The following table collects calculated band gaps for 12 crystals that contain hydrogen. We obtain them with r2SCAN in the unnamed code. We use crystal structures that r2SCAN+D3(BJ) relaxed beforehand. The formula alone fixes the mean atomic mass, so this column does not depend on the calculations.

```
crystal,mean atomic mass (u),band gap (eV)
Te6H2C7 (P-1),56.8,0.35
NaHf2HO5 (Cm),51.2,3.49
H2Se6C7 (P-1),37.3,0.96
NaZr2HO5 (Cm),31.8,3.27
Te2H3C4NO (P-1),30.6,0.00
NaTi2HO5 (Cm),22.2,0.54
TeH4C9N2 (C2/m),16.7,0.00
NbH5 (I4/m),16.3,0.00
H6C12S4N2Cl2O (P-1),14.6,0.00
ZnH6C2 (P2_1/c),10.6,4.73
H4C9N2O (C2/m),9.8,1.71
H3C4N (P-1),8.1,0.18
```

We find no clear pattern between the mean atomic mass and the band gap in these crystals. The mean band gap is 2.43 eV among the 3 crystals that contain sodium, compared with 0.88 eV among the others.